For 11 crystals of space group P6_3/mmc that contain sulfur we compute the Young's modulus and lattice parameter a with PBE in VASP. The table gives the values.

```
crystal  Young's modulus (GPa)  a (Å)
NaNbS2                     122  3.420
AlAuS2                      83  3.575
Hf2SN2                     193  3.591
Zr2SN2                     186  3.628
CuInS2                      40  3.936
AlInS3                      84  3.979
Li2S                        43  4.030
NaLiS                       53  4.115
KLiS                        47  4.208
RbLiS                       44  4.253
CsLiS                       39  4.300
```

Among the crystals, Hf2SN2 reaches the highest Young's modulus with 193 GPa, while CsLiS shows the lowest Young's modulus with 39 GPa. The Young's modulus and the lattice parameter a tend to run in opposite directions: where the Young's modulus is higher, the lattice parameter a is usually smaller. NaLiS departs from this tendency. Its Young's modulus is higher than that of CuInS2 (53 GPa against 40 GPa), but its lattice parameter a is larger (4.115 Å against 3.936 Å).